## Bulk modulus and density across crystals that contain magnesium

The values below are calculated with PET-OMAD-S in UPET and cover the bulk modulus and density of 14 crystals that contain magnesium. The calculations do not produce the mean atomic mass, which follows from the chemical formula. Whether each of these crystals can actually be made lies outside what these calculations show, and some exist only on paper.

```
crystal                    mean atomic mass (u)  bulk modulus (GPa)  density (g/cm³)
MgZnSe2 (P-4m2)                           61.91               53.09             4.24
Na8Mg3InPb4 (P-6m2)                       75.03               20.44             4.32
Mg7HgTe2Se6 (Amm2)                        68.73               42.46             4.06
Mg2SiSnN4 (Pc)                            31.43              144.71             4.26
Mg6Te3Se2S (P-62m)                        59.89               56.47             4.41
Mg6WSeO12 (R-3)                           30.03              139.86             4.73
Mg2Zn2Te3Se (R3m)                         80.14               43.36             4.62
MgSnO3 (cubic perovskite)                 38.20              166.02             5.01
MgZn2 (cubic Laves)                       51.69               67.29             5.40
MgO (Pm-3n)                               20.15               96.57             2.29
Mg6SeS5 (P-62m)                           32.09               73.09             2.96
CsKMgSe2 (P-4m2)                          70.85               26.52             3.52
Mg2HgSe2S (Cmc2_1)                        73.20               49.44             4.72
Mg4SnTe4Se (R3m)                          80.53               49.99             5.19
```

A higher mean atomic mass largely goes together with a lower bulk modulus, though not for every pair of crystals. The tendency does not hold for Mg4SnTe4Se and CsKMgSe2. With a mean atomic mass of 80.53 u, Mg4SnTe4Se exceeds CsKMgSe2 (70.85 u) in this respect, but its bulk modulus of 49.99 GPa is higher than that of CsKMgSe2, which is 26.52 GPa.